# Results for crystals that contain phosphorus: band gap and effective hole mass

For 8 crystals that contain phosphorus, the band gap and effective hole mass were calculated with r2SCAN+D3(BJ) in GPAW. The results are given below. The mean atomic mass is computed from the formula and is not an output of the calculations.

```
crystal	band gap (eV)	hole mass (mₑ)	mean atomic mass (u)
BaP2H4O4 (Ccce)	5.50	1.50	24.30
PHF2 (P2_12_12_1)	3.37	1.15	17.49
AuSbP2Se6 (C2)	1.26	0.81	85.45
Al3As2P (P3m1)	1.72	0.30	43.63
Al2InAs2P (I-4m2)	1.70	0.25	58.27
AlIn3P4 (Cm)	1.64	0.25	61.92
AlGa2As2P (I-4m2)	1.80	0.21	57.87
AsPTe3 (C2/m)	0.35	0.13	97.74
```

- The mean atomic mass mostly decreases as the band gap increases, with some exceptions.
- BaP2H4O4 is an exception to this: its band gap is larger than that of PHF2 (5.50 eV against 3.37 eV), yet its mean atomic mass is higher (24.30 u against 17.49 u).
- Crystals that contain arsenic, 4 in total, average 1.39 eV in band gap, compared with 2.94 eV for the remaining ones.

These calculations do not establish that every crystal listed can be made. Some are known only on paper.